## Table: change in volume per atom and density of states near the Fermi level for zinc-doped crystals that contain arsenic

In this table you will find 7 zinc-doped crystals that contain arsenic. I computed their change in volume per atom and density of states near the Fermi level with PBE, running the unnamed code.

```json
[
  {"crystal": "GaB2Sb2As", "crystal structure": "P3m1", "defect": "Zn-doped, cell of 24 atoms", "change in volume (%)": 3.3, "DOS within 0.4 eV of the Fermi level (states/eV per atom)": 0.1},
  {"crystal": "Ga2In2Sb3As", "crystal structure": "R3m", "defect": "Zn-doped, cell of 32 atoms", "change in volume (%)": -2.0, "DOS within 0.4 eV of the Fermi level (states/eV per atom)": 0.1},
  {"crystal": "LaOs4As12", "crystal structure": "Im-3", "defect": "Zn-doped, cell of 34 atoms", "change in volume (%)": 0.5, "DOS within 0.4 eV of the Fermi level (states/eV per atom)": 0.3},
  {"crystal": "SrPd2As2", "crystal structure": "P4/mmm", "defect": "Zn-doped, cell of 30 atoms", "change in volume (%)": 0.8, "DOS within 0.4 eV of the Fermi level (states/eV per atom)": 0.4},
  {"crystal": "GaAs", "crystal structure": "NiAs type", "defect": "Zn-doped, cell of 36 atoms", "change in volume (%)": -0.4, "DOS within 0.4 eV of the Fermi level (states/eV per atom)": 0.5},
  {"crystal": "BaSrPd4As4", "crystal structure": "C2/m", "defect": "Zn-doped, cell of 30 atoms", "change in volume (%)": 0.2, "DOS within 0.4 eV of the Fermi level (states/eV per atom)": 0.5},
  {"crystal": "MnCuAs", "crystal structure": "Pnma", "defect": "Zn-doped, cell of 24 atoms", "change in volume (%)": 1.5, "DOS within 0.4 eV of the Fermi level (states/eV per atom)": 0.6}
]
```

The 3 crystals that contain gallium have a mean density of states near the Fermi level of 0.2 states/eV per atom, the others one of 0.5 states/eV per atom. A plot of density of states near the Fermi level against change in volume per atom for these crystals would show no clear trend.